Calculations with PBEsol in CP2K 2026.2 gave densities of states near the Fermi level for 7 crystals that contain vanadium. The table collects the results. These calculations start from structures relaxed with PBE. Mean atomic masses come from the chemical formula alone.

| crystal | structure | mean atomic mass (u) | DOS within 0.2 eV of the Fermi level (states/eV per atom) |
|---|---|---|---|
| HfVN2 | P-6m2 | 64 | 0.444 |
| ZrVH3 | Cmcm | 29 | 0.528 |
| V3Pb | Pm-3n | 90 | 1.404 |
| V3Ge | Pm-3n | 56 | 1.495 |
| V3Sn | Pm-3n | 68 | 1.510 |
| V3Si | Pm-3n | 45 | 1.520 |
| TaV4 | C2/m | 77 | 1.631 |

- At 1.631 states/eV per atom, TaV4 has the highest density of states near the Fermi level in the table. At the other end stands HfVN2, with 0.444 states/eV per atom.
- No clear link between the mean atomic mass and the density of states near the Fermi level appears in these data.
- Along V3Si 1.520 states/eV per atom, V3Ge 1.495 states/eV per atom, V3Sn 1.510 states/eV per atom, V3Pb 1.404 states/eV per atom, one element moves down its group. The density of states near the Fermi level goes up at some steps and down at others.